Calculated density of states near the Fermi level and density of crystals that contain titanium

The following values of density of states near the Fermi level and density were calculated for 11 crystals that contain titanium with r2SCAN+D3(BJ), using the unnamed code.

```
crystal           DOS within 0.2 eV of the Fermi level (states/eV per atom)  density (g/cm³)
TiSe2 (R-3m)                                                           0.22             5.07
TiSi (Pnma)                                                            0.27             4.36
HfTiSi3Ge (C2)                                                         0.31             6.98
Ti3Te5Se (R3)                                                          0.40             6.04
Hf2TiNbN2 (Amm2)                                                       0.40            10.41
HfTiSi (R3m)                                                           0.41             7.51
TiNbS4 (P-6m2)                                                         0.47             3.84
HfTi3Si4 (Pmmm)                                                        0.50             6.07
TiClO (Pmmn)                                                           0.52             3.42
TiCu (P4/nmm)                                                          0.57             6.71
Ti2CuRu (P4/mmm)                                                       0.90             7.68
```

At 10.41 g/cm³, the density of Hf2TiNbN2 is the highest in the set. That of TiClO, 3.42 g/cm³, is the lowest. In these data, the density of states near the Fermi level gives no clear indication of the density. For the 4 crystals that contain hafnium, the mean density is 7.74 g/cm³. For the remaining crystals it is 5.30 g/cm³.